### Results for crystals of space group Cmc2_1 that contain nitrogen: lattice parameter c and volume per atom

The table below lists the lattice parameter c and volume per atom I have calculated so far for 6 crystals of space group Cmc2_1 that contain nitrogen, using PBEsol in CP2K 2026.2.

| crystal | c (Å) | volume per atom (Å³) |
|---|---|---|
| Si2N2O | 4.8785 | 12.06 |
| B3P2N | 4.9565 | 9.66 |
| Al2GaN3 | 5.0832 | 10.90 |
| Ge2N2O | 5.1648 | 14.16 |
| Al2InN3 | 5.2573 | 12.16 |
| Ti2N2O | 5.4406 | 16.36 |

As far as I can see, the lattice parameter c tends to follow the volume per atom: where the volume per atom is larger, the lattice parameter c is usually larger too. The trend fails for Si2N2O and B3P2N. Si2N2O leads in volume per atom, 12.06 Å³ to 9.66 Å³, and yet its lattice parameter c of 4.8785 Å is smaller than the 4.9565 Å of B3P2N. The mean volume per atom differs between the two groups, at 14.19 Å³ for the 3 crystals that contain oxygen and 10.91 Å³ for all others. Ti2N2O comes out with the largest volume per atom in the table, 16.36 Å³, while the smallest volume per atom, 9.66 Å³, belongs to B3P2N.